For 14 crystals that contain antimony the table gives volume per atom, minimum direct gap and formation energy, each value calculated at the PBEsol level with VASP 6.6.1.

```
crystal,volume per atom (Å³),minimum direct gap (eV),formation energy (eV/atom)
Al2GaIn3Sb6 (P-4m2),31.714,0.2,-0.0755
InAlSb2 (R3m),31.879,0.4,-0.0800
Al2InSb3 (I-4m2),30.990,0.8,-0.0900
Al3InSb4 (I-42m),30.533,1.0,-0.1013
Cu3SbS3 (R3c),17.957,1.2,-0.2099
Al2SbAs (F-43m),26.048,0.5,-0.2325
Al7Sb2As5 (R3m),24.675,0.6,-0.3108
CeRu4Sb12 (Im-3),23.266,0.2,-0.3487
Al6GaSbAs6 (Cm),23.735,1.0,-0.3577
K4AgAuBiSb (Cm),33.607,1.2,-0.3875
NaSbTeSe (R3m),27.991,1.2,-0.5354
K3SbSe4 (R3c),31.512,1.3,-0.8293
Ba2TaSbO6 (R-3),15.220,1.7,-2.6112
LaAl2SbO6 (I-42m),10.581,1.9,-2.7628
```

Al2GaIn3Sb6 comes out with the highest formation energy in the table, -0.0755 eV/atom, while LaAl2SbO6 has the lowest, -2.7628 eV/atom. Looking across the table, a larger minimum direct gap tends to come with a lower formation energy. Compare Al2InSb3 with CeRu4Sb12. The minimum direct gap is larger for Al2InSb3 (0.8 eV against 0.2 eV), but the formation energy of Al2InSb3 is higher (-0.0900 eV/atom against -0.3487 eV/atom). Likewise, if you compare Al3InSb4 with Al7Sb2As5, you find that the minimum direct gap of Al3InSb4 is larger, at 1.0 eV versus 0.6 eV, but the formation energy of Al3InSb4 (-0.1013 eV/atom) is higher than that of Al7Sb2As5 (-0.3108 eV/atom).